Calculated work function and density of states near the Fermi level across films with (001) faces

Using WC in GPAW, we calculated the work function and density of states near the Fermi level of 17 films with (001) faces, and the results are listed below. For the record, PBE was used to relax the crystal structures before these values were calculated.

```
crystal        crystal structure                     film  work function (eV)  DOS within 0.2 eV of the Fermi level (states/eV per atom)
LiCoAs(001)               P4/nmm                   12.3 Å               2.908                                                        0.8
Fe(001)                        –   7 Å, Fe at the surface               3.428                                                        1.2
TaC(001)               rock salt                   11.2 Å               3.722                                                        0.3
ZrTe(001)                   Pnma                   10.6 Å               3.841                                                        0.9
Mn2Fe3(001)                    –   7 Å, Mn at the surface               3.893                                                        1.0
Mo(001)                      bcc                    9.5 Å               3.913                                                        1.0
Al5Cd(001)                  P2/m                   21.6 Å               4.040                                                        0.4
FeNiCu3(001)                   –  11 Å, Fe at the surface               4.092                                                        0.7
ZrC(001)               rock salt                   11.8 Å               4.158                                                        0.2
In2AuSn2(001)               C2/m                    6.4 Å               4.235                                                        0.4
NiCu3Ag(001)                   –  11 Å, Ag at the surface               4.301                                                        0.5
TiSi(001)                   Pnma                    5.0 Å               4.335                                                        1.3
AlNiCu3(001)                   –  11 Å, Al at the surface               4.443                                                        0.4
Ga4Ni3(001)                 C2/m                    9.3 Å               4.459                                                        0.5
WSi2(001)                 I4/mmm                    3.9 Å               4.533                                                        1.1
TiAl4(001)                  Immm                    7.0 Å               4.600                                                        1.0
Co(001)                      fcc                   15.8 Å               4.724                                                        1.2
```

- Of all entries, TiSi(001) has the highest density of states near the Fermi level at 1.3 states/eV per atom, and ZrC(001) has the lowest density of states near the Fermi level at 0.2 states/eV per atom.
- No clear pattern connects work function with density of states near the Fermi level across the table.
- NiCu3Ag(001) and TiSi(001) have nearly the same work function (4.301 eV and 4.335 eV), but their density of states near the Fermi level differs clearly: 0.5 states/eV per atom against 1.3 states/eV per atom.